### Crystals of space group Cmmm, formation energy and transverse speed of sound

For 6 crystals of space group Cmmm I calculated the formation energy and transverse speed of sound with HSE06, running the calculations in the unnamed code. The table lists the results. The column with the mean atomic mass comes from the formulas, not from the calculations.

| crystal | mean atomic mass (u) | formation energy (eV/atom) | transverse speed of sound (km/s) |
|---|---|---|---|
| GaMoO4 | 38.3 | -1.843 | 4.51 |
| InMoO4 | 45.8 | -1.765 | 3.79 |
| ZrTaCo4Si4 | 62.0 | -0.514 | 4.10 |
| MnCd2Re5Ge4 | 125.1 | 0.323 | 2.70 |
| TaNbAl10Pt4 | 82.7 | -0.723 | 2.77 |
| AlMoO4 | 31.2 | -2.361 | 5.36 |

Most crystals with a higher mean atomic mass come out with a lower transverse speed of sound. Compare ZrTaCo4Si4 with InMoO4. With 62.0 u against 45.8 u, ZrTaCo4Si4 has a higher mean atomic mass, yet its transverse speed of sound of 4.10 km/s is higher than the 3.79 km/s of InMoO4. For the 3 crystals that contain molybdenum, the transverse speed of sound averages 4.55 km/s, against 3.19 km/s for the remaining ones.